Listed are 10 crystals that contain hydrogen with their band gap and formation energy, as calculated with PBEsol+D3(BJ) in SIESTA 5.4.2. The mean atomic mass is derived from the formula rather than computed.

| crystal | structure | band gap (eV) | mean atomic mass (u) | formation energy (eV/atom) |
|---|---|---|---|---|
| H13C16NO2 | P-1 | 0.575 | 7.9 | -0.15 |
| PH13C16O2 | P-1 | 1.008 | 8.4 | -0.07 |
| NaCdHBr2 | Pmmm | 1.459 | 59.2 | -1.03 |
| NaZnHBr2 | Pmmm | 1.558 | 49.8 | -1.00 |
| H4C5 | P2_1/c | 2.721 | 7.1 | 0.06 |
| AlH3 | Pnnm | 2.846 | 7.5 | -0.05 |
| NaMgHBr2 | Pmmm | 3.787 | 41.6 | -1.34 |
| InH3NF3 | Aem2 | 4.204 | 23.6 | -1.64 |
| GaInH6N2F6 | Cm | 4.709 | 20.8 | -1.69 |
| GaH3NF3 | Aem2 | 5.337 | 18.0 | -1.74 |

The formation energy and the band gap largely run against each other: a higher formation energy usually comes with a smaller band gap. An exception: the formation energy of H4C5 is higher than that of H13C16NO2 (0.06 eV/atom against -0.15 eV/atom), whereas its band gap is larger (2.721 eV against 0.575 eV). The mean band gap is 4.750 eV for the 3 crystals that contain fluorine and 1.993 eV for the remainder.